Computed density, volume per atom, formation energy and lattice parameter c of crystals of space group P4_222

The table lists the density, volume per atom, formation energy and lattice parameter c of 7 crystals of space group P4_222, which we calculate with r2SCAN in VASP.

| crystal | density (g/cm³) | volume per atom (Å³) | formation energy (eV/atom) | c (Å) |
|---|---|---|---|---|
| LiAuSb | 8.0 | 22.5 | −0.2677 | 6.63 |
| InAuO | 8.8 | 20.7 | −0.3058 | 4.56 |
| InAgO | 6.5 | 20.4 | −0.3403 | 4.88 |
| InCuO | 6.1 | 17.7 | −0.5084 | 4.42 |
| LiMgPdSn | 6.2 | 17.2 | −0.5301 | 6.44 |
| NaInO | 4.0 | 21.2 | −0.8633 | 4.89 |
| LiInO | 4.6 | 16.6 | −1.1016 | 4.91 |

We find no clear connection between the lattice parameter c and the volume per atom here. Averaging over the 3 crystals that contain lithium, we obtain a lattice parameter c of 5.99 Å. The remaining crystals average 4.69 Å.